# Calculated band gap, density and mean nearest-neighbour distance for crystals that contain magnesium

The table lists the band gap, density and mean nearest-neighbour distance of 14 crystals that contain magnesium. All values were calculated with PBEsol in SIESTA 5.4.2.

| crystal | band gap (eV) | density (g/cm³) | mean nearest-neighbour distance (Å) |
|---|---|---|---|
| Lu2MgTa (Heusler) | 0.00 | 10.42 | 3.063 |
| MgAu (P4/nmm) | 0.00 | 10.22 | 2.739 |
| MgZrBi2 (R-3m) | 0.00 | 8.14 | 3.005 |
| MgSn2Pb3Te6 (C2/m) | 0.52 | 7.17 | 3.106 |
| Y3Mg2Sn (P-3m1) | 0.00 | 4.65 | 3.155 |
| Mg4TlSb (R-3m) | 0.00 | 4.47 | 2.865 |
| Mg2SiSnAs4 (I-4) | 1.01 | 3.99 | 2.467 |
| Sr2MgSi2O7 (P-42_1m) | 4.54 | 3.71 | 1.815 |
| Mg4Te3Se (Cm) | 2.15 | 3.66 | 2.695 |
| MgGeAsP (I2_12_12_1) | 1.06 | 3.55 | 2.434 |
| Mg2SiO4 (spinel) | 4.71 | 3.51 | 1.792 |
| Mg2SeS (Fmmm) | 2.05 | 3.46 | 2.637 |
| LaMg4 (Fmmm) | 0.00 | 2.91 | 3.018 |
| Mg2SeS (I-42d) | 2.91 | 2.67 | 2.501 |

Crystals with a larger mean nearest-neighbour distance mostly have a smaller band gap. This is a tendency, not a strict rule. One exception is MgSn2Pb3Te6 compared with MgAu: MgSn2Pb3Te6 has the larger mean nearest-neighbour distance of the two (3.106 Å against 2.739 Å), yet its band gap is larger (0.52 eV against 0.00 eV). A mean band gap of 3.42 eV is obtained for the 3 crystals that contain silicon. The remaining crystals give 0.79 eV. A close pair in mean nearest-neighbour distance is formed by Mg2SiSnAs4 and Mg2SeS (I-42d), with 2.467 Å and 2.501 Å. In band gap they are clearly apart: 1.01 eV and 2.91 eV.

Whether each of these crystals can actually be made is not shown by such calculations. Some are known only on paper.